The table below lists the maximum gap near the Fermi level and maximum atomic spin moment of 12 point defects in crystals that contain chlorine, all calculated with r2SCAN+D3(BJ) in GPAW.

```
crystal,crystal structure,defect,max. gap near the Fermi level (eV),max. spin moment of an atom (μB)
BeCl2,Ibam,25% Se,4.1,0.38
AlClO,Pmmn,"P-doped, cell of 24 atoms",3.2,0.27
MgZnCl4,P-4m2,"Au-doped, cell of 24 atoms",3.0,0.45
ZnCd2Cl6,P-3m1,25% Ga,2.2,0.37
Bi2BrClO2,P4mm,"Pb-doped, cell of 24 atoms",2.2,0.19
Mg3ICl5,P31m,"Mg-on-Cl antisite (site 1 of 2), cell of 27 atoms",1.9,0.05
Zn3CdCl8,R-3m,"Cl vacancy (next to 1 Cd and 2 Zn), cell of 23 atoms",1.9,0.22
ZrNCl,R-3m,"S-doped, cell of 24 atoms",1.9,0.18
BiTeCl,P6_3mc,"Se-doped, cell of 24 atoms",1.2,0.17
BiSCl,Pnma,12.5% Sb,1.0,0.18
TaI2Cl2,Immm,"I vacancy (site 2 of 2), cell of 29 atoms",0.6,0.24
SbI3Cl8,P-1,16.7% Se,0.5,0.18
```

For the maximum gap near the Fermi level, the extremes are BeCl2 with 25% Se (4.1 eV) and SbI3Cl8 with 16.7% Se (0.5 eV), the former being the largest and the latter the smallest. There is a tendency, rather than a strict rule, for a larger maximum gap near the Fermi level to accompany a larger maximum atomic spin moment. The trend does not hold for the Mg-on-Cl antisite in Mg3ICl5 and the I vacancy in TaI2Cl2. Although the maximum gap near the Fermi level of the Mg-on-Cl antisite in Mg3ICl5 is larger (1.9 eV against 0.6 eV), its maximum atomic spin moment of 0.05 μB is smaller than the 0.24 μB of the I vacancy in TaI2Cl2.